Table of minimum optical phonon frequency and volume per atom for crystals of 5 elements

This table collects our MACE-MPA-0 results for the minimum optical phonon frequency and volume per atom of 17 crystals of 5 elements. We run all calculations in MACE 0.3.16.

| crystal | min. optical phonon at Γ (cm⁻¹) | volume per atom (Å³) |
|---|---|---|
| LaScCu2Te2O2 (P4mm) | 30.76 | 19.2 |
| Ti2MnAl2FeCu2 (P-4m2) | 103.28 | 13.2 |
| KSrNbSbO6 (F-43m) | -124.03 | 14.1 |
| SrCaZrMnO6 (Pmmm) | -164.84 | 12.9 |
| NaCaNbBiO6 (F-43m) | -220.25 | 14.9 |
| BaSrZrTiO6 (F-43m) | -73.53 | 13.8 |
| BaSrScNbO6 (R3) | -50.18 | 14.1 |
| Sr4TaNbAl2O12 (I4/mmm) | -163.57 | 12.5 |
| Mg2Cu2SiGeO8 (Imm2) | 96.55 | 10.3 |
| Sr2ZrNbS2O4 (I4/m) | -116.36 | 16.9 |
| Ba2LaVCu2O8 (P4/mmm) | -338.03 | 13.4 |
| Co4NiPdGe2O8 (C2/m) | -113.59 | 11.0 |
| HfSi2GePb2N8 (Cm) | -146.79 | 11.8 |
| KLaZrRuO6 (F-43m) | -184.62 | 13.4 |
| Li2ZnSiSe2S2 (C2) | 79.87 | 21.2 |
| KLaHfPbO6 (F-43m) | -246.57 | 14.7 |
| MgAl3GaCdO8 (R3m) | 147.25 | 10.6 |

In this table, volume per atom and minimum optical phonon frequency show no clear relation.

The table reports each imaginary frequency with a minus sign, so any negative entry signals that the structure is unstable in this form.